### Crystals that contain silver: maximum zone-centre phonon frequency without LO shift, bulk modulus, formation energy and volume per atom

The table lists 14 crystals that contain silver with their maximum zone-centre phonon frequency without LO shift, bulk modulus, formation energy and volume per atom. All values were calculated with MACE-MPA-0 in MACE 0.3.16.

| crystal | structure | max. phonon at Γ, no LO shift (cm⁻¹) | bulk modulus (GPa) | formation energy (eV/atom) | volume per atom (Å³) |
|---|---|---|---|---|---|
| Co5Cu2Ag | Pm | 260.19 | 158.52 | 0.246 | 12.12 |
| CaYAgGe | C2/m | 184.65 | 52.33 | -0.505 | 25.10 |
| GaAgSe2 | I-42d | 215.09 | 46.22 | -0.471 | 25.85 |
| CoAg3 | P-6m2 | 181.64 | 99.80 | 0.265 | 16.40 |
| NaTa2AgO6 | R3 | 908.59 | 135.59 | -2.487 | 12.38 |
| Nb2Co3Ag | R-3m | 315.14 | 181.82 | 0.167 | 14.06 |
| AlCu2Ag | P4mm | 258.09 | 107.56 | -0.067 | 14.03 |
| In3Ni5AgAu7 | Amm2 | 195.44 | 115.47 | 0.003 | 16.55 |
| AgW3 | P2/m | 157.18 | 229.26 | 0.457 | 16.12 |
| Cu2AgSn | P2_1/m | 167.47 | 89.37 | 0.044 | 16.09 |
| Al6Co2NiCuAg2 | Pmm2 | 343.51 | 131.30 | -0.298 | 13.54 |
| HfAg2PbO4 | P-3m1 | 501.03 | 97.92 | -1.447 | 16.23 |
| Cu2AgSn | Cmcm | 174.17 | 86.80 | 0.046 | 16.13 |
| Cu3Ag3Sn2 | Pm | 158.28 | 81.09 | 0.053 | 16.94 |

Of all crystals here, AgW3 has the highest bulk modulus. Its value is 229.26 GPa. The lowest bulk modulus belongs to GaAgSe2, with 46.22 GPa. Crystals with a higher bulk modulus mostly have a smaller volume per atom. There are exceptions. Among the departures from this tendency is In3Ni5AgAu7. Its bulk modulus of 115.47 GPa exceeds the 89.37 GPa of Cu2AgSn (P2_1/m), whereas its volume per atom (16.55 Å³) is larger than the 16.09 Å³ found for Cu2AgSn (P2_1/m).